### Longitudinal speed of sound, transverse speed of sound and elastic constant C13 for a set of crystals of space group P4/mmm

The longitudinal speed of sound, transverse speed of sound and elastic constant C13 given here for 10 crystals of space group P4/mmm are calculated values (PBEsol, VASP).

| crystal | longitudinal speed of sound (km/s) | transverse speed of sound (km/s) | C13 (GPa) |
|---|---|---|---|
| BaLi4Se2I2 | 3.1 | 1.62 | 13.18 |
| BaSrSbCl | 3.5 | 1.98 | 6.38 |
| BaHf2PbO6 | 5.7 | 3.24 | 89.54 |
| NbTeF2 | 5.4 | 2.75 | 20.32 |
| KNaCl2 | 4.2 | 2.38 | 7.66 |
| AlRu2Mo3 | 6.4 | 3.46 | 190.40 |
| Mg2AsH | 6.0 | 3.57 | 19.63 |
| Ti2PtW | 5.1 | 2.60 | 171.27 |
| Co3Cu | 6.0 | 3.10 | 183.49 |
| TiAlCo2 | 6.9 | 3.75 | 143.40 |

With some exceptions, the crystals with a higher longitudinal speed of sound are also those with a higher elastic constant C13. One deviation concerns Mg2AsH and Ti2PtW: with 6.0 km/s against 5.1 km/s, Mg2AsH has the higher longitudinal speed of sound, yet its elastic constant C13, 19.63 GPa, is lower than the 171.27 GPa of Ti2PtW.